Calculated lattice parameter b and Young's modulus for 9 crystals of space group Pmc2_1 are tabulated here. Method: rigid-ion Morse, program: LAMMPS.

| crystal | b (Å) | Young's modulus (GPa) |
|---|---|---|
| SrSc2ZrO6 | 5.3487 | 216.4 |
| MgCoO2 | 5.7130 | 86.5 |
| MgZnO2 | 5.6731 | 94.6 |
| TiSiO4 | 7.7208 | 63.1 |
| MnZnO2 | 5.8308 | 72.0 |
| MgZnSn2O6 | 5.2542 | 233.0 |
| Mg3ZnSi2O8 | 4.8404 | 143.2 |
| Mg3NiSi2O8 | 4.8409 | 161.4 |
| MgZnGe2O6 | 4.9699 | 310.4 |

Of all entries, MgZnGe2O6 has the highest Young's modulus at 310.4 GPa, while TiSiO4 has the lowest at 63.1 GPa. Where the lattice parameter b is larger, the Young's modulus is lower in most cases. MgZnSn2O6 and Mg3ZnSi2O8 run against this: MgZnSn2O6 has the larger lattice parameter b (5.2542 Å against 4.8404 Å), yet its Young's modulus is higher, 233.0 GPa against 143.2 GPa.

Caveat: the calculations say nothing on whether all these crystals can be made, and some are paper crystals only.